Calculated formation energy and net spin moment per atom of crystals that contain iridium

Calculated values (PBE, VASP) of the formation energy and net spin moment per atom are tabulated for 9 crystals that contain iridium. Values of mean atomic mass follow directly from the chemical formula.

| crystal | structure | formation energy (eV/atom) | mean atomic mass (u) | net moment per atom (μB) |
|---|---|---|---|---|
| NiIr2Sn2 | I4_1/amd | 0.081 | 136 | 0.000 |
| NiCu2Ir | P3m1 | 0.083 | 95 | 0.188 |
| Sc2CoIr5B2 | P4/mbm | -0.656 | 113 | 0.293 |
| V4Ir7Si6 | Im-3m | -0.527 | 101 | 0.311 |
| MnCrIr2B2 | Amm2 | -0.311 | 85 | 0.326 |
| CoIrRu2 | P3m1 | 0.033 | 113 | 0.403 |
| Ta2AlCo8Ir | Cm | -0.235 | 88 | 0.555 |
| KGdIr2Se6 | P4/mmm | -0.521 | 105 | 0.683 |
| Co10NiIr | P3m1 | 0.037 | 70 | 1.455 |

The formation energy of NiCu2Ir, 0.083 eV/atom, is the highest formation energy in the table. At the other end stands Sc2CoIr5B2 with -0.656 eV/atom. The formation energy is of no clear help in judging the net spin moment per atom for these crystals. A mean formation energy of 0.067 eV/atom is found for the 3 crystals that contain nickel, against -0.369 eV/atom for the rest.